Below are 13 crystals that contain silicon. The minimum direct gaps in the table come from PBE calculations run in GPAW 26.7.0. All geometries come from an earlier relaxation with LDA. The mean atomic mass is not a calculated result. It follows directly from the chemical formula.

```json
[
  {"crystal": "Si7Ge3", "structure": "Cm", "minimum direct gap (eV)": 0.963, "mean atomic mass (u)": 41.4},
  {"crystal": "Si3N4", "structure": "P6_3/m", "minimum direct gap (eV)": 4.593, "mean atomic mass (u)": 20.0},
  {"crystal": "Sr4SiIBr3", "structure": "P-43m", "minimum direct gap (eV)": 0.257, "mean atomic mass (u)": 82.8},
  {"crystal": "SiSn3S8", "structure": "R-3m", "minimum direct gap (eV)": 0.999, "mean atomic mass (u)": 53.4},
  {"crystal": "YTaSi2O8", "structure": "I-4m2", "minimum direct gap (eV)": 3.784, "mean atomic mass (u)": 37.8},
  {"crystal": "SiGeN2O", "structure": "Cc", "minimum direct gap (eV)": 4.086, "mean atomic mass (u)": 28.9},
  {"crystal": "Si3N4", "structure": "Fd-3m", "minimum direct gap (eV)": 3.496, "mean atomic mass (u)": 20.0},
  {"crystal": "Si3Ge3N8", "structure": "R3", "minimum direct gap (eV)": 3.390, "mean atomic mass (u)": 29.6},
  {"crystal": "HfSiGe2O8", "structure": "C2/m", "minimum direct gap (eV)": 2.467, "mean atomic mass (u)": 40.0},
  {"crystal": "SnSiO4", "structure": "C2", "minimum direct gap (eV)": 3.165, "mean atomic mass (u)": 35.1},
  {"crystal": "Ge2SiN4", "structure": "P2_1/m", "minimum direct gap (eV)": 3.208, "mean atomic mass (u)": 32.8},
  {"crystal": "SiGeO4", "structure": "Cmmm", "minimum direct gap (eV)": 3.382, "mean atomic mass (u)": 27.5},
  {"crystal": "Ge2SiN4", "structure": "Pm", "minimum direct gap (eV)": 3.224, "mean atomic mass (u)": 32.8}
]
```

There is a tendency for the minimum direct gap to be smaller where the mean atomic mass is higher. The trend breaks for YTaSi2O8 and SiGeO4. Although YTaSi2O8 has the higher mean atomic mass of the two (37.8 u and 27.5 u), its minimum direct gap is larger, at 3.784 eV against 3.382 eV. The trend also fails for SiGeN2O and Si3N4 (Fd-3m). For SiGeN2O the mean atomic mass is 28.9 u, against 20.0 u for Si3N4 (Fd-3m), so its mean atomic mass is higher. Its minimum direct gap, however, is larger: 4.086 eV compared with 3.496 eV. Of all entries, Si3N4 (P6_3/m) has the largest minimum direct gap (4.593 eV), while the minimum direct gap of Sr4SiIBr3 is smallest (0.257 eV). Averaged over the 6 entries that contain nitrogen, the minimum direct gap is 3.666 eV. The remaining crystals average 2.145 eV.